Calculated change in volume per atom and density of states near the Fermi level for point defects in crystals that contain aluminium

For 8 point defects in crystals that contain aluminium, I calculated the change in volume per atom and density of states near the Fermi level with r2SCAN in the unnamed plane-wave code, and the results are in the table below.

| crystal | crystal structure | defect | change in volume (%) | DOS within 0.4 eV of the Fermi level (states/eV per atom) |
|---|---|---|---|---|
| AlCo | CsCl type | In-doped, cell of 32 atoms | 2.1 | 0.477 |
| ScAl | CsCl type | Zr-doped, cell of 32 atoms | 0.0 | 0.473 |
| Ti2AlN | P6_3/mmc | Co-doped, cell of 32 atoms | −1.1 | 0.456 |
| Ti2Al9Ni2Cu2 | P3m1 | 16.7% Co | −0.1 | 0.437 |
| Ba3Al3Ga2 | P6_3/mmc | K-doped, cell of 32 atoms | −0.1 | 0.426 |
| ZrAl3 | I4/mmm | 25% W | −4.0 | 0.324 |
| NbAl3 | I4/mmm | Hg-doped, cell of 36 atoms | 1.0 | 0.209 |
| AlP | NiAs type | 2.78% Si | 0.4 | 0.172 |

The change in volume per atom and the density of states near the Fermi level don't seem to be related in any clear way here. The largest change in volume per atom belongs to In-doped AlCo (2.1 %), while ZrAl3 with 25% W has the smallest (−4.0 %).